In the table that follows, 12 films with (100) faces that contain phosphorus are listed together with their surface energy and mean nearest-neighbour distance, as calculated with SevenNet-l3i5 in SevenNet.

| crystal | crystal structure | film | surface energy (J/m²) | mean nearest-neighbour distance (Å) |
|---|---|---|---|---|
| MnCo2WP2(100) | Pmn2_1 | 7.1 Å | 2.1 | 2.273 |
| NaMnP(100) | P4/nmm | 9.4 Å | 0.8 | 2.481 |
| K2PbPCl(100) | Cmmm | 9.8 Å | 0.1 | 3.038 |
| CoP(100) | Pnma | 5.0 Å | 1.9 | 2.213 |
| CrP(100) | Pnma | 8.0 Å | 2.5 | 2.274 |
| AlGa2As2P(100) | Imm2 | 4.0 Å | 0.6 | 2.361 |
| SrSnP(100) | P4/nmm | 4.3 Å | 0.5 | 2.606 |
| LaNi2P2(100) | I4/mmm | 7.9 Å | 0.9 | 2.365 |
| MoP2(100) | C2/m | 3.7 Å | 1.1 | 2.361 |
| Ga2SbP(100) | Pmn2_1 | 6.2 Å | 0.5 | 2.420 |
| BaNi2AsP(100) | I4mm | 5.9 Å | 0.8 | 2.432 |
| LiCu2P2(100) | I4/mmm | 7.8 Å | 0.6 | 2.308 |

The surface energy and the mean nearest-neighbour distance are broadly related in the opposite sense, a higher surface energy usually going with a smaller mean nearest-neighbour distance. An exception is provided by LaNi2P2(100) and LiCu2P2(100). The surface energy is higher for LaNi2P2(100), at 0.9 J/m² compared with 0.6 J/m², yet the mean nearest-neighbour distance of LaNi2P2(100) is larger, at 2.365 Å compared with 2.308 Å.